## Results for films with (010) faces: ionisation energy, electron affinity and band gap

For 13 films with (010) faces, the ionisation energy, electron affinity and band gap were calculated with PBE0@PBE, using GPAW. The results are collected in the following table. Relaxation of the crystal structures had been carried out earlier, with PBEsol.

| crystal | crystal structure | film | ionisation energy (eV) | electron affinity (eV) | band gap (eV) |
|---|---|---|---|---|---|
| RbYCdAs2(010) | Cmc2_1 | 7.5 Å | 4.09 | 2.37 | 1.7 |
| SnS(010) | Pnma | 10.0 Å | 5.59 | 3.78 | 1.8 |
| ZnSb(010) | Pbca | 3.8 Å | 5.33 | 3.25 | 2.1 |
| Si5Ge(010) | Imm2 | 11.6 Å, H-capped | 5.25 | 3.06 | 2.2 |
| Ga2Se3(010) | Cc | 11.7 Å | 6.33 | 3.43 | 2.9 |
| Al3GaP4(010) | Cm | 9.6 Å | 6.53 | 3.41 | 3.1 |
| MgZn2CdTe4(010) | Cm | 8.8 Å | 6.23 | 2.90 | 3.3 |
| Mg2ZnHg2Te5(010) | Cm | 4.5 Å | 6.25 | 2.88 | 3.4 |
| Zn3CdO4(010) | Cm | 6.6 Å | 7.78 | 4.34 | 3.4 |
| HfSiO4(010) | Cmmm | 9.8 Å | 8.51 | 4.81 | 3.7 |
| LaYO3(010) | P2_1/m | 3.8 Å | 6.20 | 0.90 | 5.3 |
| Mg2SnO4(010) | Pbam | 14.7 Å | 8.40 | 2.98 | 5.4 |
| PbF2(010) | Pnma | 9.6 Å | 7.52 | 1.25 | 6.3 |

The ionisation energy ranged from 4.09 eV for RbYCdAs2(010) to 8.51 eV for HfSiO4(010). Crystals with a higher ionisation energy tended to have a larger band gap as well. One exception was Al3GaP4(010): its ionisation energy was higher than that of LaYO3(010) (6.53 eV against 6.20 eV), yet its band gap, 3.1 eV, was smaller than the 5.3 eV of LaYO3(010). For Mg2ZnHg2Te5(010) and LaYO3(010), the ionisation energy was almost the same (6.25 eV and 6.20 eV), while the band gap was not (3.4 eV and 5.3 eV).